The table lists the Poisson's ratio, longitudinal speed of sound and density of 10 crystals that contain palladium. All values were calculated with PET-OMat-S in UPET 0.3.1.

```
crystal       structure  Poisson's ratio  longitudinal speed of sound (km/s)  density (g/cm³)
InPd2Sn          P4/mmm            0.415                                 3.5             10.0
Zn3Pd3GeSn           Pm            0.413                                 3.7              9.1
Co2Ni2PdPt3        Amm2            0.283                                 4.5             14.4
ScPd3        Cu3Au type            0.337                                 4.7              9.4
MnFeCo3Pd3         P4mm            0.305                                 4.8              9.6
CoPdGe2          Pmc2_1            0.326                                 4.9              8.7
MnFeCoPd           P4mm            0.355                                 5.1              8.6
NiPdSi2            P2_1            0.433                                 5.1              7.1
Fe4Co3Pd           Cmmm            0.369                                 5.2              8.7
NiPdSiGe         Pmc2_1            0.328                                 5.3              7.7
```

For Co2Ni2PdPt3, the density is 14.4 g/cm³. No other crystal here reaches that. At the other end stands NiPdSi2, with 7.1 g/cm³. Where the density is higher, the longitudinal speed of sound is mostly lower. MnFeCo3Pd3 and Zn3Pd3GeSn break the tendency. With 9.6 g/cm³, the density of MnFeCo3Pd3 is higher than the 9.1 g/cm³ of Zn3Pd3GeSn. Its longitudinal speed of sound, 4.8 km/s, is higher than the 3.7 km/s of Zn3Pd3GeSn.